Boron vacancies compared by outward shift of the neighbours, maximum shift of a host atom, defect formation energy and density of states near the Fermi level

Values: outward shift of the neighbours, maximum shift of a host atom, defect formation energy and density of states near the Fermi level of 12 boron vacancies, obtained from r2SCAN calculations run in VASP.

```
crystal    crystal structure                                     defect  mean outward shift of neighbours (Å)  max. shift of a host atom (Å)  defect formation energy (eV)  DOS within 0.4 eV of the Fermi level (states/eV per atom)
B3PN2                   P3m1  B vacancy (next to 3 N), cell of 23 atoms                                 0.168                           0.19                          3.29                                                       0.19
MgAlB4                  Immm                B vacancy, cell of 23 atoms                                 0.127                           0.17                          2.62                                                       0.14
LaRh3B2               P6/mmm                B vacancy, cell of 35 atoms                                 0.124                           0.15                          0.71                                                       0.43
Ga3BAs4                 P3m1                B vacancy, cell of 31 atoms                                 0.115                           0.40                          0.74                                                       0.16
LaAl2Ru2B             P4/mmm                B vacancy, cell of 23 atoms                                 0.087                           0.13                          1.93                                                       0.51
ScBC                P6_3/mmc                B vacancy, cell of 23 atoms                                 0.069                           0.09                          2.27                                                       0.21
YB4                   P4/mbm  B vacancy (site 1 of 3), cell of 39 atoms                                 0.036                           0.26                          2.07                                                       0.16
YRu3B2                P6/mmm                B vacancy, cell of 35 atoms                                 0.032                           0.14                          2.35                                                       0.71
RhB                NiAs type                B vacancy, cell of 31 atoms                                −0.018                           0.15                          0.63                                                       0.19
NiB                     Cmcm                B vacancy, cell of 23 atoms                                −0.021                           0.10                          0.19                                                       0.33
NaPt3B                P6/mmm                B vacancy, cell of 29 atoms                                −0.041                           0.12                          1.85                                                       0.33
WB2                 P6_3/mmc  B vacancy (site 3 of 3), cell of 47 atoms                                −0.083                           0.08                         −0.19                                                       0.27
```

The B vacancy in B3PN2 has the largest outward shift of the neighbours in the table, 0.168 Å, and the B vacancy in WB2 the smallest, −0.083 Å. In most pairs of crystals, the one with the larger maximum shift of a host atom also has the larger outward shift of the neighbours. Compare the B vacancy in YB4 and the B vacancy in LaRh3B2: the maximum shift of a host atom is 0.26 Å against 0.15 Å, so larger for the B vacancy in YB4, but the outward shift of the neighbours of the B vacancy in YB4, 0.036 Å, is smaller than the 0.124 Å of the B vacancy in LaRh3B2. Defects are neutral, and the pure elements serve as the source and sink of atoms.